Table of point defects in crystals that contain tellurium with change in volume per atom and distance to the site's neighbours

For 14 point defects in crystals that contain tellurium I ran PBEsol calculations in GPAW. The table gives the resulting change in volume per atom and distance to the site's neighbours.

```
crystal	crystal structure	defect	change in volume (%)	mean distance to neighbours (Å)
TeSO6	R-3	V-doped, cell of 32 atoms	-0.7	1.8942
HfTeF2	P4/mmm	V-doped, cell of 32 atoms	-1.6	2.0237
Zn4HgTe5	R3m	B-doped, cell of 30 atoms	-1.7	2.3685
Zn2TeSe	R3m	14.3% Bi	2.0	2.6547
ZnTe	P6_222	8.33% Bi	0.5	2.6578
Zn4Te3Se	Amm2	12.5% Ga	2.3	2.6720
ZnCd2Te3	P3m1	Ga-doped, cell of 24 atoms	-0.1	2.7287
Zn4Cd4Te5Se3	Pm	25% Ga	-0.2	2.7402
Ge3TeSeS	Cm	Sb-doped, cell of 24 atoms	0.0	2.8293
GeTe	R3m	Au-doped, −1.5% biaxial strain in the (0001) plane, cell of 32 atoms	-1.2	2.9214
Cd3Hg3Te4S2	Pm	Cl-doped, cell of 24 atoms	0.1	2.9349
LuTe	NiAs type	25% I	-0.3	3.1174
PbTe	rock salt	Cl-doped, cell of 32 atoms	-0.5	3.2433
KLiTe	P4/nmm	Ba-doped, cell of 24 atoms	0.7	3.5192
```

Of all entries, Ba-doped KLiTe has the largest distance to the site's neighbours (3.5192 Å) and V-doped TeSO6 the smallest (1.8942 Å). I find no clear relation between the distance to the site's neighbours and the change in volume per atom in this table. Compare ZnTe with 8.33% Bi and Zn4Te3Se with 12.5% Ga: distance to the site's neighbours 2.6578 Å and 2.6720 Å, nearly equal. Change in volume per atom 0.5 % and 2.3 %, clearly apart.